The table below lists substitution energy and density of states near the Fermi level for 12 point defects in crystals that contain scandium, calculated with r2SCAN in VASP.

| crystal | crystal structure | defect | substitution energy (eV) | DOS within 0.4 eV of the Fermi level (states/eV per atom) |
|---|---|---|---|---|
| ScB2 | P6/mmm | O-doped, cell of 24 atoms | -0.6 | 0.3 |
| NaSc2AgTe4 | P4/mmm | I-doped, cell of 32 atoms | 0.3 | 0.3 |
| ThSc3As4 | Pm-3m | Ta-doped, cell of 32 atoms | 1.8 | 0.3 |
| YSc3B8 | P6/mmm | C-doped, cell of 24 atoms | 0.5 | 0.3 |
| Sc2AlSi2 | P4/mbm | Ge-doped, cell of 30 atoms | 1.0 | 0.4 |
| Mg3Sc2Ru | P4/mmm | Li-doped, cell of 54 atoms | 0.0 | 0.4 |
| ScCo3B2 | P6/mmm | Mg-doped, cell of 36 atoms | 1.8 | 0.6 |
| Sc5Si3 | P6_3/mcm | Hf-doped, cell of 48 atoms | 0.3 | 0.6 |
| ScInCu | P6_3/mmc | Hf-doped, cell of 36 atoms | 0.7 | 0.6 |
| Sc2C | CdI2 type | Na-doped, cell of 27 atoms | 2.3 | 0.7 |
| Sc7P3 | P6_3mc | Nb-doped, cell of 40 atoms | 0.2 | 0.8 |
| Sc9Al3O2 | P-3m1 | Zn-doped, cell of 28 atoms | 0.4 | 0.8 |

Of all entries, Na-doped Sc2C shows the highest substitution energy (2.3 eV) and O-doped ScB2 the lowest (-0.6 eV). Sorting by substitution energy does not bring the densities of states near the Fermi level into any recognisable order.